The effective electron mass, density, mean nearest-neighbour distance and effective hole mass of 8 crystals of space group Pmm2 were computed in VASP at the PBEsol level and are listed here.

<table>
<tr><th>crystal</th><th>electron mass (mₑ)</th><th>density (g/cm³)</th><th>mean nearest-neighbour distance (Å)</th><th>hole mass (mₑ)</th></tr>
<tr><td>Pb2SbPO6</td><td>0.356</td><td>7.520</td><td>1.927</td><td>1.4</td></tr>
<tr><td>Zr2HfSiO8</td><td>0.400</td><td>6.800</td><td>1.983</td><td>1.3</td></tr>
<tr><td>Sc2AlInN4</td><td>0.541</td><td>5.471</td><td>2.168</td><td>0.6</td></tr>
<tr><td>AlCuSeS</td><td>0.173</td><td>4.269</td><td>2.300</td><td>0.4</td></tr>
<tr><td>Ga4As3P</td><td>0.046</td><td>5.048</td><td>2.405</td><td>0.1</td></tr>
<tr><td>Al5Sb3Te3</td><td>0.195</td><td>4.369</td><td>2.628</td><td>0.6</td></tr>
<tr><td>Mg3Zn5Te8</td><td>0.115</td><td>4.926</td><td>2.663</td><td>0.3</td></tr>
<tr><td>Al2GaInSb4</td><td>0.120</td><td>4.963</td><td>2.676</td><td>0.1</td></tr>
</table>

The density ranges from 4.269 g/cm³ for AlCuSeS to 7.520 g/cm³ for Pb2SbPO6. In most pairs, the crystal with the larger mean nearest-neighbour distance has the lower density.

Al2GaInSb4 and AlCuSeS run against this tendency: Al2GaInSb4 has the larger mean nearest-neighbour distance (2.676 Å against 2.300 Å), yet its density is higher, 4.963 g/cm³ against 4.269 g/cm³. Split by whether they contain aluminium, the crystals differ in mean density: 4.768 g/cm³ for those 4, 6.074 g/cm³ for the others.